### Comparison of crystals of two elements by density, volume per atom and density of states near the Fermi level

Listed are 9 crystals of two elements together with their density, volume per atom and density of states near the Fermi level. The numbers come from calculations with LDA, run in SIESTA 5.4.2.

```
crystal    structure  density (g/cm³)  volume per atom (Å³)  DOS within 0.2 eV of the Fermi level (states/eV per atom)
ScAu2    cubic Laves           13.139                 18.49                                                       1.32
RhIr            R-3m           18.147                 13.50                                                       1.09
TcSi           P2_13            7.968                 13.13                                                       0.71
Ir5Re3          Pmm2           22.552                 13.99                                                       0.70
WAs           I4_1md           13.482                 15.94                                                       0.63
WMo             Cmme           15.152                 15.33                                                       0.56
PdSb       NiAs type            9.458                 20.03                                                       0.44
NiSb2           Pnnm            8.209                 20.38                                                       0.41
ZrPb2           Cmcm           11.506                 24.32                                                       0.36
```

The volume per atom mostly runs against the density of states near the Fermi level. Crystals whose density of states near the Fermi level is higher generally show a smaller volume per atom. Compare ScAu2 with Ir5Re3. The density of states near the Fermi level is 1.32 states/eV per atom for ScAu2 and 0.70 states/eV per atom for Ir5Re3, so ScAu2 has the higher density of states near the Fermi level. Even so, its volume per atom is larger: 18.49 Å³ against 13.99 Å³. Of all entries, ScAu2 has the highest density of states near the Fermi level (1.32 states/eV per atom) and ZrPb2 has the lowest density of states near the Fermi level (0.36 states/eV per atom).